### Crystals of space group I4mm that contain oxygen, calculated lattice parameter c and band gap

For 14 crystals of space group I4mm that contain oxygen, we calculated the lattice parameter c and band gap with LDA, using CP2K. The results are collected in the table below.

| crystal | c (Å) | band gap (eV) |
|---|---|---|
| LaYMgO4 | 12.04 | 2.60 |
| LaMgScO4 | 11.70 | 2.63 |
| CaLaScO4 | 11.64 | 2.02 |
| KNa2CuO2 | 10.30 | 1.74 |
| CdSnO2 | 9.57 | 0.72 |
| MgSn2PbO4 | 9.42 | 1.58 |
| MgSnO2 | 9.19 | 1.76 |
| ZrTiGe2O6 | 8.78 | 1.41 |
| ZnSnO2 | 8.76 | 1.26 |
| ZrTiSn2O6 | 8.40 | 1.39 |
| CuSnO2 | 8.37 | 0.00 |
| Mg3PbO4 | 8.26 | 2.37 |
| ZrTiPb2O6 | 8.21 | 2.06 |
| TiSnPb2O6 | 8.05 | 2.33 |

The largest lattice parameter c belongs to LaYMgO4, at 12.04 Å. The smallest belongs to TiSnPb2O6, at 8.05 Å. We see no clear connection between the lattice parameter c and the band gap among these crystals. The series ZrTiGe2O6 8.78 Å, ZrTiSn2O6 8.40 Å, ZrTiPb2O6 8.21 Å replaces one element by the next heavier member of its group, and the lattice parameter c drops each time. Compare ZrTiSn2O6 (lattice parameter c 8.40 Å, band gap 1.39 eV) with CuSnO2 (lattice parameter c 8.37 Å, band gap 0.00 eV): close in the first, clearly apart in the second. The calculations do not establish that all of these crystals can be made, and a few of them exist only on paper.